Computed elastic constant C44, shear modulus and lattice parameter a of selected crystals with the Heusler structure that contain gallium

The table below gives the elastic constant C44, shear modulus and lattice parameter a of 7 crystals with the Heusler structure that contain gallium. All values were calculated with PBE in GPAW 26.7.0.

| crystal | C44 (GPa) | shear modulus (GPa) | a (Å) |
|---|---|---|---|
| LiGa2Ru | 84.88 | 44.2 | 6.07 |
| LiGa2Ni | 78.05 | 46.1 | 5.94 |
| LiGa2Pt | 61.49 | 32.7 | 6.19 |
| LiGa2Pd | 59.18 | 28.5 | 6.19 |
| LiMg2Ga | 35.89 | 20.3 | 6.69 |
| Li2LaGa | 22.28 | 23.0 | 6.91 |
| NaGa2Cd | 14.99 | 6.3 | 6.98 |

On the whole, a higher elastic constant C44 goes together with a smaller lattice parameter a in this table. Compare LiGa2Ru with LiGa2Ni. The elastic constant C44 of LiGa2Ru is higher (84.88 GPa against 78.05 GPa), while its lattice parameter a is larger (6.07 Å against 5.94 Å), contrary to the tendency. No crystal in the table exceeds the lattice parameter a of NaGa2Cd, which is 6.98 Å, and none falls below that of LiGa2Ni, which is 5.94 Å.